The mean nearest-neighbour distance, density and formation energy listed here for 12 crystals that contain lead are calculated values. We obtained them with PBEsol in VASP 6.6.1. No calculation went into the mean atomic mass. It is derived from the formula of each crystal.

| crystal | structure | mean nearest-neighbour distance (Å) | mean atomic mass (u) | density (g/cm³) | formation energy (eV/atom) |
|---|---|---|---|---|---|
| Ba2SrTi4PbO12 | Cm | 2.047 | 47.65 | 6.36 | -3.026 |
| AlGePbH | P3m1 | 2.114 | 76.95 | 6.98 | 0.141 |
| Co2Ni2GePb | P3m1 | 2.380 | 85.85 | 10.99 | 0.083 |
| ZnSn2Pb3S6 | P4mm | 2.642 | 93.06 | 6.48 | -0.468 |
| Fe2RuPb | Heusler | 2.658 | 104.99 | 12.06 | 0.545 |
| SnPb3S4 | Cmmm | 2.915 | 108.57 | 7.15 | -0.525 |
| Pb4CCl4 | I4/mmm | 2.793 | 109.18 | 7.46 | -0.241 |
| Ge4SnPb4C | R3m | 2.576 | 125.00 | 7.33 | 0.562 |
| CoCuRePb | F-43m | 2.667 | 128.97 | 14.66 | 0.779 |
| ZnHg2PbTe4 | R3m | 2.791 | 148.02 | 6.96 | -0.163 |
| MoPb2 | P6_222 | 2.950 | 170.12 | 13.14 | 0.667 |
| GeSnPb6 | Amm2 | 3.084 | 179.32 | 10.08 | 0.103 |

Across the table, a higher formation energy tends to go with a higher density. AlGePbH and Pb4CCl4 go against this tendency. AlGePbH has the higher formation energy of the two (0.141 eV/atom against -0.241 eV/atom), yet its density (6.98 g/cm³) is lower than that of Pb4CCl4 (7.46 g/cm³).

These results do not establish that every crystal in the set can be made, and some of them exist only on paper.